## Films with (010) faces and their calculated band gap and electron affinity

This table gathers calculated values of the band gap and electron affinity for 8 films with (010) faces. All of them come from PBE calculations run in CP2K. Before these calculations, the crystal structures had been relaxed with a different method, r2SCAN.

```
crystal            crystal structure    film  band gap (eV)  electron affinity (eV)
LaLuO3(010)                   P2_1/m   5.6 Å           2.33                   1.326
ZrO2(010)                     P2_1/c  10.4 Å           2.08                   1.531
BaCSNCl(010)                  P2_1/m   7.0 Å           3.79                   1.623
Li3Al2GaO6(010)                 C2/m  12.8 Å           3.51                   2.526
YGaIn2N4(010)                     Cm   3.6 Å           1.48                   2.676
ScInN2(010)                     Pmmn   9.2 Å           1.36                   2.713
Al3Ga3Sb2As4(010)                 Cm  12.5 Å           0.61                   4.067
Au2O3(010)                      Fdd2   9.6 Å           0.27                   6.314
```

Looking at the electron affinity column, Au2O3(010) stands at the top with 6.314 eV, whereas LaLuO3(010), at 1.326 eV, has the smallest electron affinity of the table. For most pairs of crystals in the table, the one whose electron affinity is larger has the smaller band gap. Not every pair fits the tendency. The electron affinity of BaCSNCl(010) (1.623 eV) is larger than that of LaLuO3(010) (1.326 eV), but the band gap of BaCSNCl(010), 3.79 eV, is larger than the 2.33 eV found for LaLuO3(010).